The table we put together listed the substitution energy, density of states near the Fermi level and maximum atomic spin moment of 6 antimony-doped crystals, all calculated with rev-vdW-DF2 in VASP 6.6.1.

```
crystal   crystal structure                      defect  substitution energy (eV)  DOS within 0.4 eV of the Fermi level (states/eV per atom)  max. spin moment of an atom (μB)
VMoS4                 P-6m2  Sb-doped, cell of 24 atoms                     4.455                                                        0.4                             0.001
TiMoTeS3               P3m1  Sb-doped, cell of 24 atoms                     3.741                                                        0.4                             0.140
VWTe2S2               P-6m2  Sb-doped, cell of 24 atoms                     2.954                                                        0.5                             0.879
VMoTe3Se               P3m1  Sb-doped, cell of 24 atoms                     1.089                                                        0.6                             0.782
VSnSe2S2              P-3m1  Sb-doped, cell of 24 atoms                     0.984                                                        0.5                             1.160
CrPtSe4               P-3m1  Sb-doped, cell of 24 atoms                     0.875                                                        0.3                             2.811
```

As a tendency rather than a strict rule, the crystals with the larger maximum atomic spin moments had the lower substitution energies. Take Sb-doped VWTe2S2 and Sb-doped VMoTe3Se. Sb-doped VWTe2S2 had a larger maximum atomic spin moment (0.879 μB vs. 0.782 μB) but a higher substitution energy (2.954 eV vs. 1.089 eV), which went against the trend. Looking down the maximum atomic spin moment column, Sb-doped CrPtSe4 came out on top with 2.811 μB, while Sb-doped VMoS4 was at the other end with 0.001 μB.

For the defects, we used neutral charge states and energies relative to the pure elements, with which atoms were exchanged.